# Table of formation energy and mean nearest-neighbour distance for crystals of space group P-3m1

Using UPET 0.3.1 with PET-OMat-S+D3(BJ), we calculated the formation energy and mean nearest-neighbour distance of 12 crystals of space group P-3m1. The table summarises these values. The mean atomic mass is simply worked out from the formula, so it is not a result of the calculations.

```
crystal      formation energy (eV/atom)  mean atomic mass (u)  mean nearest-neighbour distance (Å)
Ga2InN3                           -0.04                  49.4                                2.169
ScInN2                            -0.99                  46.9                                2.279
Zn2Al2S5                          -0.91                  38.3                                2.417
YAl5N6                            -1.36                  25.7                                2.068
Hf2As2S                           -0.81                 107.8                                2.619
GeSn3Se8                          -0.31                  88.4                                2.668
Pd3P2S8                           -0.36                  49.1                                2.115
CdI2                              -0.87                 122.1                                3.001
MgB2I8                            -0.40                  96.5                                2.306
SnBi2Sb2Te7                       -0.20                 139.4                                3.069
ZrHf3S8                           -1.70                  73.6                                2.539
Mg3Se2S                           -1.39                  43.8                                2.654
```

SnBi2Sb2Te7 has the largest mean nearest-neighbour distance of the table, 3.069 Å. At the other end is YAl5N6, with 2.068 Å. Crystals with a higher mean atomic mass mostly have a larger mean nearest-neighbour distance as well, although this is a tendency rather than a strict rule. Not every pair follows this. Although MgB2I8 has a higher mean atomic mass than Mg3Se2S (96.5 u against 43.8 u), its mean nearest-neighbour distance is smaller (2.306 Å against 2.654 Å). Ga2InN3 and Zn2Al2S5 form a further exception. The mean atomic mass of Ga2InN3 is higher (49.4 u against 38.3 u for Zn2Al2S5), while the mean nearest-neighbour distance of Ga2InN3 is smaller, with 2.169 Å against 2.417 Å.